The table lists the electron affinity, minimum direct gap and ionisation energy of 8 films with (11-20) faces, calculated with PBE in VASP.

| crystal | crystal structure | film | electron affinity (eV) | minimum direct gap (eV) | ionisation energy (eV) |
|---|---|---|---|---|---|
| Be2Cd2TeS3(11-20) | P3m1 | 7.8 Å | 3.75 | 1.650 | 5.4 |
| Al2Ga3P5(11-20) | R3m | 3.9 Å | 3.73 | 2.137 | 5.8 |
| MgCdSeS(11-20) | P3m1 | 6.3 Å | 3.72 | 2.263 | 6.0 |
| Zn3Cd2Te3Se2(11-20) | R3m | 4.4 Å | 3.47 | 2.112 | 5.6 |
| MgZnSeS(11-20) | P3m1 | 6.0 Å | 3.42 | 2.672 | 6.1 |
| Si2Sn(11-20) | P-3m1 | 6.2 Å, H-capped | 3.39 | 1.477 | 4.9 |
| AlGaB2N4(11-20) | P3m1 | 7.2 Å | 2.99 | 2.085 | 5.1 |
| ZnTe(11-20) | wurtzite | 4.4 Å | 2.95 | 2.673 | 5.6 |

MgZnSeS(11-20) has the highest ionisation energy in the table (6.1 eV), and Si2Sn(11-20) has the lowest (4.9 eV). Ionisation energy and minimum direct gap mostly rise together here. MgCdSeS(11-20) runs against this: its ionisation energy is higher than that of ZnTe(11-20) (6.0 eV against 5.6 eV), but its minimum direct gap is smaller (2.263 eV against 2.673 eV). Mean ionisation energy: 5.9 eV for the 3 crystals that contain selenium, 5.4 eV for the rest.